For 10 crystals that contain calcium, the minimum direct gaps given below were computed with the unnamed plane-wave code at the HSE06 level. Prior to these calculations, all structures had been relaxed using r2SCAN. The mean atomic mass requires no calculation and is obtained from the chemical formula. The present calculations do not address whether each of these crystals can be prepared, and certain of them are purely hypothetical.

| crystal | structure | minimum direct gap (eV) | mean atomic mass (u) |
|---|---|---|---|
| SrCaHf2O6 | Fm-3m | 5.34 | 58.07 |
| CaF2 | fluorite | 9.72 | 26.02 |
| SrCaZr2O6 | P4/mmm | 5.30 | 40.61 |
| SrCaTi2O6 | Amm2 | 3.96 | 31.94 |
| Ca2MgSe3 | Cc | 3.91 | 56.90 |
| CaTe | NiAs type | 2.88 | 83.84 |
| SrCa2O3 | Immm | 4.17 | 35.96 |
| Ca3SiO | Imma | 0.58 | 32.86 |
| SrCaSn2O6 | Fm-3m | 3.34 | 46.11 |
| Ca2MgS3 | Cc | 4.58 | 33.44 |

Of all entries, CaF2 shows the largest minimum direct gap, 9.72 eV, whereas the minimum direct gap of Ca3SiO, 0.58 eV, is the smallest. The present results reveal no clear association between minimum direct gap and mean atomic mass.